# Single layers: electron affinity and ionisation energy

This page collects calculated electron affinity and ionisation energy for 6 single layers. The calculations used MS2 in GPAW. Structure relaxation was done separately, with r2SCAN+rVV10.

| crystal | electron affinity (eV) | ionisation energy (eV) |
|---|---|---|
| Ge2TeSe | 3.4 | 4.410 |
| GeH | 3.3 | 5.077 |
| GeS | 3.4 | 5.324 |
| MoSe2 | 4.0 | 5.504 |
| PtSnSe4 | 4.6 | 5.700 |
| CoCl2 | 5.1 | 6.934 |

On the whole, the ionisation energy is higher in crystals whose electron affinity is larger. The tendency does not hold for Ge2TeSe compared with GeH. Ge2TeSe has the larger electron affinity, 3.4 eV against 3.3 eV. Its ionisation energy of 4.410 eV is still lower than the 5.077 eV of GeH. Of all entries, CoCl2 has the largest electron affinity, 5.1 eV. GeH has the smallest one, 3.3 eV.